Calculations with HSE06 in VASP 6.6.1 gave the band gap and electron affinity of 12 films that contain tellurium, which are listed in the table. All crystal structures came from an earlier relaxation with PBEsol.

```
crystal          crystal structure    film  band gap (eV)  electron affinity (eV)
InTe(010)                     C2/m   4.4 Å           1.30                    4.14
Ge2TeS(11-20)                  R3m   6.0 Å           0.86                    4.07
Ge3TeSeS(11-20)               P3m1   5.9 Å           0.86                    4.02
BaTe3(100)                 P-42_1m  11.9 Å           1.51                    3.90
GaCuTe2(110)                 I-42d   8.5 Å           1.60                    3.67
GaAgTe2(110)                 I-42d  11.1 Å           2.03                    3.66
CdTe(110)              zinc blende   9.3 Å           2.27                    3.48
PbTe(001)                rock salt  19.3 Å           1.40                    3.48
GaCuTeS(11-20)                 R3m   4.0 Å           2.59                    3.35
HgCdTe2(11-20)                 R3m   4.6 Å           2.31                    3.29
ZnCdTeSe(11-20)                R3m   4.3 Å           2.97                    3.10
KNaLi2Te2(110)                Pmma   9.3 Å           2.82                    1.98
```

The 3 crystals that contain cadmium had a mean band gap of 2.52 eV, the others one of 1.66 eV. A larger band gap tended to go with a smaller electron affinity in this table. GaCuTe2(110) and PbTe(001) did not fit this. The band gap of GaCuTe2(110) was larger (1.60 eV against 1.40 eV), but its electron affinity, 3.67 eV, was larger than the 3.48 eV of PbTe(001).